## Calculated density, band gap and lattice parameter c for crystals of space group C2 that contain bromine

For 6 crystals of space group C2 that contain bromine I calculated the density, band gap and lattice parameter c with PBE+D3(BJ), using VASP. The results are in the table. I did not calculate the mean atomic mass. It is fixed by the formula of each crystal.

```
crystal	mean atomic mass (u)	density (g/cm³)	band gap (eV)	c (Å)
BiSbBr6	101.3	4.841	2.3	6.83
GdYBr6	90.7	4.332	2.1	6.79
SiPbBr6	89.3	4.536	2.0	6.48
TiIrBr6	89.9	5.657	0.0	6.47
TiBr3Cl	64.6	3.815	1.6	6.15
TiBr2Cl2	55.7	3.421	1.7	6.09
```

Sorting by mean atomic mass roughly sorts by lattice parameter c too, since higher mean atomic masses tend to come with larger lattice parameters c. One pair that does not fit is TiIrBr6 (mean atomic mass 89.9 u, lattice parameter c 6.47 Å) and SiPbBr6 (mean atomic mass 89.3 u, lattice parameter c 6.48 Å). The mean atomic mass of TiIrBr6 is higher, and still its lattice parameter c is smaller.

Mean lattice parameter c: 6.24 Å for the 3 crystals that contain titanium, 6.70 Å for the others. Of all entries, BiSbBr6 comes out with the largest lattice parameter c (6.83 Å). The smallest lattice parameter c is that of TiBr2Cl2, at 6.09 Å.

With PBE+D3(BJ), calculated band gaps tend to come out smaller than measured band gaps.